For a first look at films with (10-10) faces, the table shows the density of states near the Fermi level and mean nearest-neighbour distance of 11 of them, as calculated with PBEsol in GPAW 26.7.0.

\begin{tabular}{lrrrr}
\hline
crystal & crystal structure & film & DOS within 0.2 eV of the Fermi level (states/eV per atom) & mean nearest-neighbour distance (Å) \\
\hline
Zn(10-10) & – & 11 Å, Zn at the surface & 0.3 & 2.5860 \\
Pt2GeSn(10-10) & – & 7 Å, Ge at the surface & 0.4 & 2.5769 \\
MoC(10-10) & – & 8 Å, C at the surface & 0.4 & 2.1204 \\
Ti(10-10) & hcp & 20.1 Å & 1.3 & 2.8221 \\
Ge3C(10-10) & P6\_3mc & 9.3 Å & 0.3 & 2.1063 \\
LuY(10-10) & R-3m & 5.0 Å & 2.6 & 3.2175 \\
Al2Cu(10-10) & CdI2 type & 9.8 Å & 0.4 & 2.4837 \\
AlCo(10-10) & R-3m & 4.6 Å & 0.8 & 2.3613 \\
Y(10-10) & hcp & 9.3 Å & 2.0 & 3.4142 \\
Re(10-10) & hcp & 11.9 Å & 0.8 & 2.6851 \\
MnBi(10-10) & NiAs type & 7.3 Å & 0.5 & 2.7409 \\
\hline
\end{tabular}

There is a tendency here: a higher density of states near the Fermi level usually goes along with a larger mean nearest-neighbour distance. AlCo(10-10) and Zn(10-10) go against this. With 0.8 states/eV per atom, AlCo(10-10) has the higher density of states near the Fermi level (for Zn(10-10) it is 0.3 states/eV per atom), but the mean nearest-neighbour distance of AlCo(10-10), 2.3613 Å, is smaller than that of Zn(10-10), 2.5860 Å.